**Calculated maximum shift of a host atom, maximum gap near the Fermi level and outward shift of the neighbours for point defects in crystals that contain arsenic**

Let's start with the table. It has 13 point defects in crystals that contain arsenic, and the maximum shift of a host atom, maximum gap near the Fermi level and outward shift of the neighbours for each come from calculations with PBEsol in VASP 6.6.1.

| crystal | crystal structure | defect | max. shift of a host atom (Å) | max. gap near the Fermi level (eV) | mean outward shift of neighbours (Å) |
|---|---|---|---|---|---|
| Al2AsP | R3m | P vacancy, +1.2% biaxial strain in the (0001) plane, cell of 27 atoms | 0.6 | 0.99 | −0.16 |
| AlGa4As4P | R3m | P-on-As antisite (site 1 of 4), cell of 30 atoms | 0.1 | 0.81 | −0.06 |
| Al2GaAs3 | P3m1 | Al vacancy (site 1 of 2), cell of 23 atoms | 0.3 | 0.75 | −0.19 |
| Al4InAs3P2 | R3m | As-on-P antisite (next to 3 Al and 1 In), cell of 30 atoms | 0.1 | 0.69 | 0.06 |
| AlInAs2 | Pmn2_1 | Al-on-In antisite, cell of 32 atoms | 0.1 | 0.68 | −0.14 |
| GaBAsP | R3m | B-on-As antisite, −1.2% biaxial strain in the (0001) plane, cell of 28 atoms | 0.4 | 0.34 | −0.31 |
| MgBe2As2 | P-3m1 | Be-on-Mg antisite, cell of 45 atoms | 0.1 | 0.34 | −0.02 |
| GaInAs2 | R3m | As vacancy (next to 3 Ga and 1 In), cell of 27 atoms | 1.1 | 0.32 | −0.15 |
| AlGaAsP | Pmm2 | Al-on-P antisite, cell of 32 atoms | 0.2 | 0.32 | 0.12 |
| Al3In2As5 | R3m | As-on-Al antisite (site 3 of 3), cell of 30 atoms | 0.2 | 0.27 | 0.12 |
| AlGa3AsP3 | P3m1 | Al-on-P antisite (next to 1 Al and 3 Ga), cell of 32 atoms | 0.2 | 0.24 | 0.12 |
| Ga2InAs2P | Imm2 | Ga-on-P antisite, cell of 30 atoms | 0.1 | 0.23 | 0.04 |
| Al3AsPN | Imm2 | Al-on-P antisite, cell of 30 atoms | 0.3 | 0.23 | 0.17 |

For the maximum gap near the Fermi level, the 9 crystals that contain aluminium give a mean of 0.55 eV, and all the others a mean of 0.31 eV. Now compare outward shift of the neighbours with maximum gap near the Fermi level: crystals with a larger outward shift of the neighbours mostly have a smaller maximum gap near the Fermi level. Against the trend, the P-on-As antisite in AlGa4As4P has a larger outward shift of the neighbours than the B-on-As antisite in GaBAsP, −0.06 Å against −0.31 Å, and a maximum gap near the Fermi level that is larger, 0.81 eV against 0.34 eV.